The 13 crystals of three elements in the following table are characterised by their maximum zone-centre phonon frequency without LO shift and elastic constant C44, each value being the result of a calculation with SevenNet-l3i5 in SevenNet.

| crystal | structure | max. phonon at Γ, no LO shift (cm⁻¹) | C44 (GPa) |
|---|---|---|---|
| MgZnSe2 | R3m | 276.19 | 14 |
| LiTlFe2 | P6_3/mmc | 379.30 | 14 |
| MgSnP2 | P3m1 | 334.02 | 19 |
| LiBiO2 | R-3m | 439.00 | 20 |
| CdSn2S3 | P-3m1 | 246.27 | 21 |
| Ni2Cu3Rh3 | R-3m | 209.25 | 27 |
| NiIrGe | P6_3/mmc | 285.24 | 44 |
| Ti2TaAl3 | P4/mmm | 305.37 | 49 |
| TiCo6Si6 | P6/mmm | 495.55 | 81 |
| HfMoN | P3m1 | 536.44 | 88 |
| Y2Sc3N5 | R-3m | 609.21 | 117 |
| Ta2NbN3 | P-6 | 666.80 | 160 |
| HfGeO4 | R-3m | 565.18 | 168 |

The maximum zone-centre phonon frequency without LO shift broadly follows the elastic constant C44, so that crystals whose elastic constant C44 is higher tend to have a maximum zone-centre phonon frequency without LO shift that is higher too. A departure from this tendency is seen for Ni2Cu3Rh3 and LiTlFe2. Of the two, Ni2Cu3Rh3 has the higher elastic constant C44, 27 GPa compared with 14 GPa, whereas its maximum zone-centre phonon frequency without LO shift, 209.25 cm⁻¹, is lower than the 379.30 cm⁻¹ of LiTlFe2. The tendency is broken as well by NiIrGe and LiBiO2. Of the two, NiIrGe has the higher elastic constant C44 (44 GPa against 20 GPa), whereas its maximum zone-centre phonon frequency without LO shift is lower: 285.24 cm⁻¹ for NiIrGe and 439.00 cm⁻¹ for LiBiO2. Of the crystals listed, Ta2NbN3 has the highest maximum zone-centre phonon frequency without LO shift, 666.80 cm⁻¹, and Ni2Cu3Rh3 the lowest, at 209.25 cm⁻¹. Among the 3 crystals that contain nitrogen, the maximum zone-centre phonon frequency without LO shift is 604.15 cm⁻¹ on average, while the remaining crystals give a mean of 353.54 cm⁻¹.